### Computed density, volume per atom and minimum direct gap for crystals of space group I4_1/amd

For 11 crystals of space group I4_1/amd, the density, volume per atom and minimum direct gap were calculated with LDA using SIESTA, and the results are given in the table.

\begin{tabular}{lrrr}
\hline
crystal & density (g/cm³) & volume per atom (Å³) & minimum direct gap (eV) \\
\hline
Si2Ge & 3.451 & 20.7 & 0.4 \\
TiO2 & 4.000 & 11.1 & 2.4 \\
ScAlN2 & 4.291 & 9.7 & 0.9 \\
SiGe2 & 4.429 & 21.7 & 0.6 \\
CaCu2O2 & 5.376 & 12.3 & 1.3 \\
SrCu2O2 & 5.936 & 13.8 & 1.7 \\
BSbO4 & 5.940 & 9.2 & 1.1 \\
LiInO2 & 5.970 & 10.7 & 2.6 \\
BaCu2O2 & 6.312 & 15.6 & 1.4 \\
TaBO4 & 8.224 & 8.6 & 3.6 \\
HfO2 & 8.625 & 13.5 & 4.6 \\
\hline
\end{tabular}

In most cases, the minimum direct gap is larger where the density is higher. The tendency does not hold for BSbO4 and TiO2. With a density of 5.940 g/cm³, BSbO4 exceeds TiO2 (4.000 g/cm³), but its minimum direct gap, 1.1 eV, is smaller than that of TiO2, 2.4 eV. When the table is divided into the 8 crystals that contain oxygen and the others, mean minimum direct gaps of 2.3 eV and 0.6 eV are found, respectively.